Using VASP with rev-vdW-DF2, we computed the net spin moment per atom and density of 17 crystals that contain iodine, and the table reports the results.

```
crystal	structure	net moment per atom (μB)	density (g/cm³)
CrFeI3Br3	R3	0.2	5.0
FeCuI4	Cm	0.6	5.8
FeIBr	R3m	0.0	5.4
CrSbI	P-6m2	1.0	5.8
FeNiI4	C2/m	1.0	5.8
CoI2	CdI2 type	0.3	6.5
LiAgReI6	R3	0.3	6.0
VMoP2I2	P-6m2	0.4	5.4
CrPI	P-6m2	0.8	4.8
CoNiSbI	P3m1	0.5	6.8
CoNiI4	C2/m	0.5	6.3
LiFeI4	C2/m	0.7	5.1
FeCuI4	P2/m	0.8	5.7
CrFeI4	Cm	1.3	5.5
MnI2	CdI2 type	1.7	5.2
Ti2I3Cl3	Amm2	0.0	4.0
CoI2O8	R-3	0.1	4.6
```

The data give no clear sign that the density depends on the net spin moment per atom.